## Films with (11-20) faces that contain phosphorus: surface energy and mean nearest-neighbour distance

For each of 7 films with (11-20) faces that contain phosphorus, the table gives surface energy and mean nearest-neighbour distance. Values are results of PET-MAD-S 1.6 calculations carried out with UPET 0.3.1.

| crystal | crystal structure | film | surface energy (J/m²) | mean nearest-neighbour distance (Å) |
|---|---|---|---|---|
| Cd2PI(11-20) | P3m1 | 4.3 Å | 0.230 | 2.55 |
| In3Sb2P(11-20) | P3m1 | 6.8 Å | 0.501 | 2.68 |
| In4AsP3(11-20) | P3m1 | 4.2 Å | 0.525 | 2.50 |
| CdSnAsP(11-20) | R3m | 6.4 Å | 0.640 | 2.50 |
| AlGa2P3(11-20) | P3m1 | 3.8 Å | 0.748 | 2.29 |
| Ga2PN(11-20) | R3m | 5.3 Å | 0.788 | 2.01 |
| Ga2AsP(11-20) | R3m | 5.9 Å | 0.803 | 2.36 |

A larger mean nearest-neighbour distance mostly goes with a lower surface energy in this set. A counterexample is In3Sb2P(11-20) against Cd2PI(11-20): its mean nearest-neighbour distance is larger (2.68 Å against 2.55 Å), but its surface energy of 0.501 J/m² is higher than the 0.230 J/m² of Cd2PI(11-20). In this table the surface energy is highest for Ga2AsP(11-20) and lowest for Cd2PI(11-20), with values of 0.803 J/m² and 0.230 J/m².